Results for mean nearest-neighbour distance, work function and surface energy of films with (010) faces that contain tin

Calculated values of the mean nearest-neighbour distance, work function and surface energy are reported here for 8 films with (010) faces that contain tin. All calculations were carried out in the unnamed plane-wave code at the PBEsol level.

| crystal | crystal structure | film | mean nearest-neighbour distance (Å) | work function (eV) | surface energy (J/m²) |
|---|---|---|---|---|---|
| GeSnSb2Te5(010) | Cm | 9.2 Å | 2.86 | 4.622 | 0.28 |
| AuPdSn8(010) | C222 | 5.8 Å | 2.76 | 4.198 | 0.39 |
| AuSn4(010) | Ccce | 11.7 Å | 2.83 | 4.077 | 0.47 |
| SnPb4Se5(010) | R-3m | 6.4 Å | 2.81 | 4.140 | 0.55 |
| Cu3AuSn4(010) | C2/m | 4.2 Å | 2.55 | 4.489 | 0.88 |
| Si4Ge6SnPb(010) | Cm | 12.2 Å | 2.46 | 4.713 | 1.07 |
| Ni3Sn3Bi(010) | Cm | 6.1 Å | 2.55 | 4.443 | 1.11 |
| NbSn2(010) | Fddd | 4.9 Å | 2.74 | 4.056 | 1.20 |

The smallest mean nearest-neighbour distance was calculated for Si4Ge6SnPb(010) and the largest for GeSnSb2Te5(010), with values of 2.46 Å and 2.86 Å respectively. Where the mean nearest-neighbour distance is larger, the surface energy is mostly lower. One exception is given by NbSn2(010), whose mean nearest-neighbour distance (2.74 Å) is larger than that of Si4Ge6SnPb(010) (2.46 Å) while its surface energy (1.20 J/m²) is higher than that of Si4Ge6SnPb(010) (1.07 J/m²).